### Computed net spin moment per atom, work function, mean nearest-neighbour distance and surface energy for a set of films with (110) faces

The entries of the following table give the net spin moment per atom, work function, mean nearest-neighbour distance and surface energy of 11 films with (110) faces, as computed with PBEsol in GPAW 26.7.0.

| crystal | crystal structure | film | net moment per atom (μB) | work function (eV) | mean nearest-neighbour distance (Å) | surface energy (J/m²) |
|---|---|---|---|---|---|---|
| FeCo(110) | CsCl type | 15.8 Å | 2.2 | 5.0 | 2.41 | 2.644 |
| Fe(110) | bcc | 9.9 Å | 2.3 | 5.0 | 2.42 | 2.901 |
| CoCu3(110) | Pmmm | 6.1 Å | 0.4 | 5.0 | 2.43 | 1.796 |
| GaFe2Co3(110) | P4/mmm | 6.0 Å | 1.6 | 4.9 | 2.39 | 2.296 |
| Al2CoAg(110) | P4/mmm | 6.0 Å | 0.1 | 4.8 | 2.52 | 1.666 |
| Al2CoCu(110) | P4/mmm | 8.1 Å | 0.1 | 4.8 | 2.44 | 1.756 |
| Fe2CoPd(110) | P4/mmm | 3.8 Å | 2.0 | 4.8 | 2.39 | 2.326 |
| MnFeNiPd(110) | Pmm2 | 8.5 Å | 1.9 | 4.7 | 2.45 | 1.982 |
| AlFe(110) | CsCl type | 10.1 Å | 0.6 | 4.6 | 2.46 | 2.206 |
| MnNi2Sn(110) | Heusler | 6.3 Å | 1.1 | 4.6 | 2.51 | 1.521 |
| MnNi2Sb(110) | Heusler | 6.3 Å | 1.1 | 4.6 | 2.52 | 1.273 |

Sorting the crystals by surface energy reveals a general tendency for the net spin moment per atom to be larger where the surface energy is higher. Comparing Al2CoCu(110) with MnNi2Sb(110) shows a departure from the tendency: Al2CoCu(110) has the higher surface energy (1.756 J/m² versus 1.273 J/m²) but the smaller net spin moment per atom (0.1 μB versus 1.1 μB). Separating the table into the 3 crystals that contain aluminium and the rest gives mean values of the net spin moment per atom of 0.3 μB and 1.6 μB respectively.